# Maximum shift of a host atom and defect formation energy of point defects in crystals that contain tungsten from calculation

Using PBE in the unnamed plane-wave code, we calculated the maximum shift of a host atom and defect formation energy of 15 point defects in crystals that contain tungsten, which the table below summarizes.

```
crystal    crystal structure                                                                    defect  max. shift of a host atom (Å)  defect formation energy (eV)
Tl2WCl6                Fm-3m                                          H interstitial, cell of 37 atoms                           0.03                           3.0
Ni3W2Si             P6_3/mmc                                               W vacancy, cell of 35 atoms                           0.04                           2.8
W2B                   I4/mcm   H interstitial, −2% biaxial strain in the (001) plane, cell of 25 atoms                           0.05                           0.9
WMoN2                   Pmm2                                        Mo-on-W antisite, cell of 32 atoms                           0.05                          -0.5
HfTi5W2C8               C2/m                                               W vacancy, cell of 31 atoms                           0.06                           4.1
WMo3N4                 P-3m1                        N vacancy (next to 3 Mo and 3 W), cell of 31 atoms                           0.07                           1.0
Nb2W                   P-3m1  H interstitial, +1% biaxial strain in the (0001) plane, cell of 28 atoms                           0.07                          -0.2
Nb3WSi8                 Immm                                Si vacancy (site 3 of 3), cell of 35 atoms                           0.09                           3.1
TiVW2O8                 Immm                                         V-on-W antisite, cell of 36 atoms                           0.10                          -1.2
W2SiC               P6_3/mmc                                              Si vacancy, cell of 31 atoms                           0.10                           0.8
W6MoN7                    Cm                                 N vacancy (site 5 of 7), cell of 41 atoms                           0.11                          -0.5
WMoC                   I-4m2                                               W vacancy, cell of 29 atoms                           0.12                           3.1
Ta3W4                     R3                                 W vacancy (site 2 of 2), cell of 34 atoms                           0.14                           3.9
VWMoSi6                 Fmm2                                          C interstitial, cell of 28 atoms                           0.28                           3.4
TaW                     Cmmm                                          N interstitial, cell of 33 atoms                           0.33                          -0.9
```

In this table, the defect formation energy and the maximum shift of a host atom vary largely independently of each other. The N interstitial in TaW has the largest maximum shift of a host atom in the table, and the H interstitial in Tl2WCl6 has the smallest maximum shift of a host atom. Defect energies are for neutral defects, with atoms exchanged with the pure elements.